**Band gap, mean nearest-neighbour distance and density of crystals that contain cadmium**

r2SCAN calculations performed in the unnamed code provide the band gap, mean nearest-neighbour distance and density of the 15 crystals that contain cadmium collected here. The mean atomic mass listed in the table is obtained from the formula and does not depend on the calculations.

```
crystal     structure  band gap (eV)  mean nearest-neighbour distance (Å)  mean atomic mass (u)  density (g/cm³)
Ba4TlCdSn2       R-3m          0.000                                 3.66                 137.9              6.0
LaCd2          P6/mmm          0.000                                 3.11                 121.2              7.5
CdTe        rock salt          0.000                                 3.04                 120.0              7.1
ZnCdTe2        Pmc2_1          1.397                                 2.70                 108.2              5.7
CdPb3S4         Pm-3m          0.000                                 2.93                 107.8              7.1
Cd2TeS          P-4m2          0.930                                 2.64                  96.1              5.3
CdPbO2         P4/mmm          0.000                                 2.49                  87.9              9.4
Cd4TeS3          R-3m          0.000                                 2.78                  84.2              6.3
Zn4CdTeSe4        R3m          0.240                                 2.50                  81.7              5.4
Y3CdN           Pm-3m          0.000                                 2.61                  78.6              5.8
SrCd2P2         P-3m1          1.222                                 2.74                  74.9              5.2
GaCdAsS           R3m          0.999                                 2.42                  72.3              5.0
CdS              P3m1          1.560                                 2.55                  72.2              4.7
Zn3CdO4          P3m1          0.589                                 1.99                  46.6              6.0
Mg2ZnCdO4          Cm          1.684                                 2.00                  36.3              4.7
```

Band gap and density are negatively correlated in this set: crystals whose band gap is larger mostly have a lower density. Compared with Cd2TeS, ZnCdTe2 combines a larger band gap (1.397 eV versus 0.930 eV) with a higher density (5.7 g/cm³ versus 5.3 g/cm³), contrary to the tendency stated above.